Table of density, effective hole mass and mean nearest-neighbour distance for crystals that contain antimony

The table below lists the density, effective hole mass and mean nearest-neighbour distance of 7 crystals that contain antimony, calculated with HISS in the unnamed plane-wave code.

| crystal | density (g/cm³) | hole mass (mₑ) | mean nearest-neighbour distance (Å) |
|---|---|---|---|
| Al6SbAs4P (P3m1) | 3.659 | 0.29 | 2.45 |
| Al2Ga4Sb3P3 (P3m1) | 4.522 | 0.23 | 2.45 |
| ZnGeSbP (I2_12_12_1) | 5.099 | 0.18 | 2.44 |
| Al2GaIn2Sb5 (R3m) | 5.161 | 0.14 | 2.68 |
| Al2GaInB2Sb6 (C2) | 5.348 | 0.17 | 2.51 |
| In6SbAs4P (P3m1) | 5.567 | 0.16 | 2.62 |
| ZnGeSb2 (I-42d) | 5.638 | 0.11 | 2.63 |

In most cases, a crystal with a larger effective hole mass than another has the smaller mean nearest-neighbour distance of the two. The tendency does not hold for Al6SbAs4P and ZnGeSbP: Al6SbAs4P has the larger effective hole mass of the two, 0.29 mₑ against 0.18 mₑ, but its mean nearest-neighbour distance, 2.45 Å, is larger than that of ZnGeSbP, 2.44 Å. Among these crystals, Al2GaIn2Sb5 shows the largest mean nearest-neighbour distance (2.68 Å), while ZnGeSbP shows the smallest (2.44 Å).